# Table of c-axis Drude plasma energy and formation energy for crystals that contain sodium

Below are the c-axis Drude plasma energy and formation energy for 10 crystals that contain sodium. I computed every value with r2SCAN in the unnamed plane-wave code.

```
crystal,structure,c-axis Drude plasma energy (eV),formation energy (eV/atom)
Na2In,I4/mcm,8.202,-0.131
Na2Au,I4/mcm,8.200,-0.284
Na2Zn,I4/mcm,6.550,0.039
Na2Li,I4/mcm,6.003,0.050
NaZnGe,P4/nmm,2.549,-0.130
NaCdSi,P4/nmm,2.487,0.088
NaMgGe,P4/nmm,2.016,-0.162
NaSiSn,P4/nmm,0.858,0.109
Na2F,CdI2 type,0.743,-1.855
NaAlSi,P4/nmm,0.338,-0.149
```

In these crystals the c-axis Drude plasma energy and the formation energy look unrelated. Of all rows, Na2In shows the highest c-axis Drude plasma energy, at 8.202 eV. The lowest c-axis Drude plasma energy belongs to NaAlSi, at 0.338 eV. I split the table: the 3 crystals that contain silicon average 1.228 eV in c-axis Drude plasma energy, the remaining ones 4.895 eV.